## Maximum gap near the Fermi level and substitution energy across point defects in crystals that contain barium

The table below holds calculated values of maximum gap near the Fermi level and substitution energy for 11 point defects in crystals that contain barium. All of them come from PBEsol runs in GPAW.

| crystal | crystal structure | defect | max. gap near the Fermi level (eV) | substitution energy (eV) |
|---|---|---|---|---|
| BaTiO3 | Amm2 | La-doped, cell of 30 atoms | 2.040 | −1.29 |
| BaMg2Bi2 | P-3m1 | Sb-doped, cell of 30 atoms | 0.681 | −0.33 |
| Ba3AlAs3 | Cmce | Sr-doped, cell of 28 atoms | 0.563 | 0.09 |
| BaF2 | fluorite | Y-doped, cell of 24 atoms | 5.926 | 1.36 |
| Ba2ZrSnO6 | P4/mmm | Lu-doped, cell of 30 atoms | 1.854 | 1.38 |
| Ba2BrClF2 | P4mm | Se-doped, cell of 24 atoms | 3.526 | 3.37 |
| BaSnO3 | cubic perovskite | Pb-doped, cell of 35 atoms | 0.842 | 4.30 |
| Ba2HfTiO6 | Fm-3m | Rb-doped, cell of 40 atoms | 2.479 | 4.51 |
| BaLiP | P-62m | C-doped, cell of 27 atoms | 0.877 | 5.27 |
| Ba2HF3 | R3m | Se-doped, cell of 24 atoms | 3.401 | 6.36 |
| Ba2ZrTiO6 | Fm-3m | Bi-doped, cell of 40 atoms | 0.973 | 7.84 |

The table reveals no clear link between the substitution energy and the maximum gap near the Fermi level. The 3 crystals that contain fluorine have a mean maximum gap near the Fermi level of 4.284 eV, the others one of 1.289 eV. The maximum gap near the Fermi level ranges from 0.563 eV for Sr-doped Ba3AlAs3 to 5.926 eV for Y-doped BaF2. Nearly equal substitution energies, 1.36 eV for Y-doped BaF2 and 1.38 eV for Lu-doped Ba2ZrSnO6, come with maximum gaps near the Fermi level that differ clearly, 5.926 eV and 1.854 eV. The defects are neutral, and their energies refer to atoms exchanged with the pure elements.